### A survey of point defects in crystals that contain oxygen: computed gap between filled and empty levels and maximum atomic spin moment

Calculations with the unnamed plane-wave code at the DD-PBE0 level supply the gap between filled and empty levels and maximum atomic spin moment of the 7 point defects in crystals that contain oxygen assembled in the table. All crystals were first relaxed at the HSE06 level, and these structures were then used throughout.

| crystal | crystal structure | defect | gap between filled and empty levels (eV) | max. spin moment of an atom (μB) |
|---|---|---|---|---|
| SnO2 | P4_2/mnm | Ru-doped, cell of 24 atoms | 3.166 | 1.365 |
| Al4Bi2O9 | Pbam | Ti-doped, cell of 30 atoms | 3.373 | 0.682 |
| Ba2LaTaO6 | R-3 | N-doped, cell of 30 atoms | 2.585 | 0.698 |
| TiBi2O5 | Cmc2_1 | P-doped, cell of 32 atoms | 1.915 | 0.470 |
| HfSiO4 | I4_1/amd | Ru-doped, cell of 48 atoms | 3.014 | 1.100 |
| Nb2O5 | C2/c | H-doped, cell of 28 atoms | 1.375 | 0.394 |
| Y2O3 | P-3m1 | P-doped, cell of 45 atoms | 1.940 | 0.576 |

Of the crystals in the table, Ti-doped Al4Bi2O9 has the largest gap between filled and empty levels, at 3.373 eV, while H-doped Nb2O5 has the smallest, at 1.375 eV. In most of these crystals a larger gap between filled and empty levels is matched by a larger maximum atomic spin moment, although this holds as a tendency rather than a rule. One pair that goes against it is Ti-doped Al4Bi2O9 and Ru-doped HfSiO4. Although Ti-doped Al4Bi2O9 has the larger gap between filled and empty levels, 3.373 eV compared with 3.014 eV, its maximum atomic spin moment of 0.682 μB is smaller than the 1.100 μB of Ru-doped HfSiO4.